Computed static permittivity and refractive index for a set of crystals that contain silicon

For 9 crystals that contain silicon, the static permittivity and refractive index were determined by calculation. The method was PBEsol and the code was VASP.

| crystal | static relative permittivity | long-wavelength refractive index |
|---|---|---|
| SiO2 (P2_13) | 4 | 1.5 |
| SiO2 (P4_12_12) | 4 | 1.5 |
| SiGeO4 (P2_1) | 5 | 1.6 |
| SiGeO4 (Pmmm) | 13 | 2.0 |
| SiGeO4 (P2_12_12) | 13 | 2.0 |
| SiGeSn2O8 (Immm) | 13 | 2.1 |
| ScNbSi2O8 (I-4m2) | 15 | 2.2 |
| Ge2SiN4 (I-42d) | 11 | 2.3 |
| ZrSi2N4 (spinel) | 18 | 2.8 |

A higher static permittivity is, for the most part, accompanied by a higher refractive index. Comparing SiGeO4 (Pmmm) with Ge2SiN4 illustrates a departure from the trend. With a static permittivity of 13 against 11, SiGeO4 (Pmmm) might be expected to follow the pattern, yet its refractive index of 2.0 is lower than the 2.3 found for Ge2SiN4.